For 13 crystals that contain selenium I computed the density and volume per atom with PBE in VASP, and the results are collected in the table below.

| crystal | structure | density (g/cm³) | volume per atom (Å³) |
|---|---|---|---|
| MgCuSeS | Pmm2 | 3.736 | 22.1 |
| Mg2GeSe4 | I-4 | 3.846 | 27.0 |
| AgPSe2 | C2/m | 5.051 | 24.4 |
| NaCrSe2 | R-3m | 4.584 | 21.1 |
| ZnCd2HgSe2S2 | P3m1 | 5.567 | 26.6 |
| Mg2TiGeSe6 | R3 | 4.621 | 23.1 |
| BaPbSe2 | P4/mmm | 6.210 | 33.6 |
| Cd4Se3S | Cm | 5.167 | 28.9 |
| Mg3Sn3Se2S4 | P2/m | 4.351 | 22.7 |
| Zn2SeS | P3m1 | 4.587 | 21.9 |
| Zn2Cd2HgSe5 | P3m1 | 5.744 | 27.5 |
| MoTeSe | Pmn2_1 | 7.695 | 21.8 |
| Sr2SeS | P4/mmm | 4.017 | 29.6 |

Of all the entries, MoTeSe shows the highest density (7.695 g/cm³) and MgCuSeS the lowest (3.736 g/cm³). There is no obvious connection between the volume per atom and the density across these crystals. The density follows directly from two numbers: the mean atomic mass and the volume per atom. Dividing the first, in u, by the second, in Å³, and multiplying by 1.6605 gives g/cm³.